For 10 crystals with the rock-salt structure, I calculated the density of states near the Fermi level and Fermi velocity with PBEsol, using FLEUR MaX-R8.1. The values are collected below. These values refer to structures relaxed beforehand with LDA. The mean atomic mass is not a result of the calculations. It follows directly from the formula.

```
crystal  DOS within 0.2 eV of the Fermi level (states/eV per atom)  mean atomic mass (u)  mean Fermi velocity (×10⁵ m/s)
NbGe                                                          0.71                    83                            4.98
ZrGe                                                          0.24                    82                            4.77
TiN                                                           0.39                    31                            7.47
FeO                                                           0.70                    36                            3.23
TiGe                                                          0.30                    60                            3.66
AlAs                                                          0.38                    51                            7.56
GeSn                                                          0.51                    96                           13.58
ZrN                                                           0.32                    53                           10.51
LaSe                                                          0.59                   109                            6.90
ScGe                                                          0.82                    59                            5.33
```

The mean atomic mass and the Fermi velocity vary largely independently of each other in these data. The highest Fermi velocity in the table belongs to GeSn (13.58 ×10⁵ m/s), and the lowest to FeO (3.23 ×10⁵ m/s).